Using VASP and PBE, we calculated the maximum atomic spin moment and density for 9 crystals of space group R-3m, and the table shows the results.

| crystal | max. spin moment of an atom (μB) | density (g/cm³) |
|---|---|---|
| Zn12WMo | 0.13 | 7.71 |
| Al4Co | 0.62 | 3.74 |
| CoMo3 | 1.42 | 9.78 |
| CrMoC2 | 1.84 | 7.43 |
| Co2SO | 1.95 | 6.16 |
| FeCo2Ni | 2.44 | 8.69 |
| LaSm | 5.63 | 6.48 |
| Eu2SeO | 6.59 | 7.66 |
| Eu2TeSe | 6.61 | 6.76 |

CoMo3 has the highest density in the table, at 9.78 g/cm³, and Al4Co the lowest, at 3.74 g/cm³. Sorting the crystals by density does not bring any clear order to their maximum atomic spin moments. The 3 crystals that contain molybdenum have a mean density of 8.31 g/cm³, compared with 6.58 g/cm³ for the rest. Although the density of Zn12WMo (7.71 g/cm³) is close to that of Eu2SeO (7.66 g/cm³), the two differ clearly in maximum atomic spin moment: 0.13 μB for Zn12WMo, 6.59 μB for Eu2SeO.